**Data brief: surface energy and mean nearest-neighbour distance of films with (11-20) faces**

The table lists the surface energy and mean nearest-neighbour distance of 10 films with (11-20) faces, calculated with MACE-MPA-0 in MACE.

| crystal | crystal structure | film | surface energy (J/m²) | mean nearest-neighbour distance (Å) |
|---|---|---|---|---|
| CrC(11-20) | WC type | 4.0 Å | 3.11 | 1.942 |
| Si5Pb3(11-20) | R3m | 10.7 Å | 0.51 | 2.526 |
| NiS(11-20) | R3m | 9.4 Å | 0.50 | 2.176 |
| GaIn2As3(11-20) | P3m1 | 4.2 Å | 0.41 | 2.534 |
| Ga2SbAs(11-20) | R3m | 4.2 Å | 0.40 | 2.500 |
| Cs6IClO2(11-20) | P-6m2 | 12.2 Å | 0.08 | 3.034 |
| GaIn2P3(11-20) | P3m1 | 6.1 Å | 0.57 | 2.448 |
| GaAs(11-20) | wurtzite | 6.0 Å | 0.51 | 2.450 |
| NiSi2(11-20) | P-3m1 | 5.7 Å | 1.16 | 2.283 |
| InAlN2(11-20) | R-3m | 7.6 Å | 1.52 | 2.060 |

Where the surface energy is higher, the mean nearest-neighbour distance is mostly smaller. GaIn2P3(11-20) and NiS(11-20) run against this: GaIn2P3(11-20) has the higher surface energy (0.57 J/m² against 0.50 J/m²), yet its mean nearest-neighbour distance is larger, 2.448 Å against 2.176 Å. Of all the entries, CrC(11-20) has the highest surface energy, at 3.11 J/m². The lowest surface energy, 0.08 J/m², is found for Cs6IClO2(11-20).